Computed mean nearest-neighbour distances for crystals that contain tin

The table lists the mean nearest-neighbour distances of 14 crystals that contain tin, calculated with r2SCAN in the unnamed code. The mean atomic mass follows directly from the composition and is not a calculated quantity.

```
crystal             mean nearest-neighbour distance (Å)  mean atomic mass (u)
Si2Ge3SnN8 (R-3m)                                 1.868                    36
Al2CdSnO6 (P-6m2)                                 1.985                    38
NbSn2BiO6 (Amm2)                                  2.028                    64
ZrSnPb2O6 (P4mm)                                  2.136                    72
LiSn2BiO6 (P4/mmm)                                2.163                    55
SrZr2SnO6 (P4/mmm)                                2.242                    48
Si7Sn (R3)                                        2.373                    39
Si7Ge3Sn4 (R3m)                                   2.470                    64
Ge7Sn (P3m1)                                      2.484                    78
SnSeS (P4/mbm)                                    2.510                    77
SiSn5 (P-3m1)                                     2.721                   104
AgSn (NiAs type)                                  2.842                   113
WSn2 (P6_422)                                     2.904                   140
CaSn3 (Cu3Au type)                                3.350                    99
```

The mean nearest-neighbour distance follows the mean atomic mass in most cases: a higher mean atomic mass, a larger mean nearest-neighbour distance. Compare NbSn2BiO6 and Si7Sn: mean atomic mass 64 u and 39 u, mean nearest-neighbour distance 2.028 Å and 2.373 Å. Despite the higher mean atomic mass, NbSn2BiO6 has the smaller mean nearest-neighbour distance. In the table, Si2Ge3SnN8 has the smallest mean nearest-neighbour distance, 1.868 Å, and CaSn3 the largest, 3.350 Å.